Listed here are 16 crystals of space group P4/mmm with their Debye temperature, elastic constant C33 and longitudinal speed of sound. All values were calculated with SevenNet-l3i5 in SevenNet.

```
crystal    elastic Debye temperature (K)  C33 (GPa)  longitudinal speed of sound (km/s)
HfMoCN                            463.64      582.6                                 6.2
ZrVC2                             739.41      488.5                                 8.5
FeSi2                             509.65      381.1                                 7.5
Co2Ni5Pt                          438.22      332.9                                 5.8
GaAlN2                            736.75      311.9                                 8.5
Mg3BN3                            642.91      282.2                                 8.0
RbLaSn2O6                         488.73      281.1                                 6.2
TiNbRu2                           295.63      279.6                                 5.6
TaAlPb2O6                         451.03      259.7                                 5.6
BaSrRu2O6                         432.76      231.1                                 6.0
Ba2ScTaO6                         485.59      220.1                                 6.1
Ni5SiAs                           394.45      195.0                                 5.6
Ba2NbInO6                         454.03      194.6                                 5.9
MnFe6Co                           401.89      117.4                                 5.0
Ca6SiSnO2                         391.11      101.6                                 5.8
Ba2MnHgO4                         224.24       25.7                                 3.0
```

A mean longitudinal speed of sound of 7.6 km/s holds for the 3 crystals that contain nitrogen, against 5.9 km/s for all others. Where the longitudinal speed of sound is higher, the Debye temperature is in most cases higher too. One case against the tendency: Ca6SiSnO2, with a higher longitudinal speed of sound than TaAlPb2O6 (5.8 km/s against 5.6 km/s), has a Debye temperature of 391.11 K, which is lower than the 451.03 K of TaAlPb2O6.

Some of these crystals exist only on paper, and calculations like these cannot tell which of them can be made.